### Formation energy, lattice parameter a and density calculated for crystals of space group P4/mmm that contain lead

For 6 crystals of space group P4/mmm that contain lead we have calculated the formation energy, lattice parameter a and density with rev-vdW-DF2, using CP2K, and the results are collected in the following table. The mean atomic mass in the table is not a result of the calculations. It follows directly from the formula.

| crystal | formation energy (eV/atom) | a (Å) | mean atomic mass (u) | density (g/cm³) |
|---|---|---|---|---|
| SnPbTeSe | -0.4535 | 4.4931 | 133.1 | 6.85 |
| LaSnPb2 | -0.4718 | 4.9527 | 168.0 | 9.12 |
| Pb2TeS | -0.4882 | 4.5001 | 143.5 | 7.39 |
| Sn2Pb2TeSe2S | -0.5082 | 4.4022 | 121.2 | 6.66 |
| LaSn2Pb | -0.5087 | 4.9374 | 145.9 | 8.12 |
| SnPbSeS | -0.5731 | 4.3133 | 109.2 | 6.43 |

The order of the crystals by mean atomic mass and their order by lattice parameter a coincide completely. The largest lattice parameter a in the table belongs to LaSnPb2 (4.9527 Å), the smallest to SnPbSeS (4.3133 Å). Taking the 3 crystals that contain selenium on their own, we find a mean lattice parameter a of 4.4029 Å. For the remaining crystals the mean is 4.7967 Å.